Overview of effective hole mass and minimum direct gap for crystals of three elements

Below are 14 crystals of three elements with their effective hole mass and minimum direct gap, as calculated in SIESTA with vdW-DF-cx. These calculations start from structures that had already been relaxed with PBE.

| crystal | structure | hole mass (mₑ) | minimum direct gap (eV) |
|---|---|---|---|
| Si4Ge5Sn | Imm2 | 0.099 | 0.40 |
| MgHfO3 | R3m | 1.701 | 2.69 |
| Zr3HfSe8 | P-4m2 | 0.276 | 0.41 |
| Zr3Ge3N8 | R-3m | 0.668 | 1.41 |
| KNa2S3 | Amm2 | 1.438 | 1.61 |
| La4Te3N2 | Pnnm | 0.694 | 0.60 |
| Zr3Si3N8 | R-3m | 0.623 | 1.47 |
| ZrHf3O8 | P2/m | 1.998 | 3.58 |
| ZnSiN2 | R3m | 0.556 | 0.68 |
| ZrHf3S8 | P-4m2 | 0.370 | 0.64 |
| ScInN2 | R-3m | 0.424 | 1.38 |
| Zr3HfS8 | P-4m2 | 0.369 | 0.78 |
| Y3TaO7 | Cmmm | 1.504 | 3.37 |
| TiGe3O8 | Immm | 1.500 | 1.45 |

The effective hole mass ranges from 0.099 mₑ for Si4Ge5Sn up to 1.998 mₑ for ZrHf3O8. On the whole, the minimum direct gap and the effective hole mass go up together: a larger minimum direct gap tends to come with a larger effective hole mass. ScInN2 and La4Te3N2 do not follow this. The minimum direct gap of ScInN2 is larger (1.38 eV versus 0.60 eV), but its effective hole mass of 0.424 mₑ is smaller than the 0.694 mₑ of La4Te3N2. Zr3Si3N8 and TiGe3O8 are a good example that a similar minimum direct gap does not mean a similar effective hole mass: 1.47 eV and 1.45 eV, but 0.623 mₑ and 1.500 mₑ.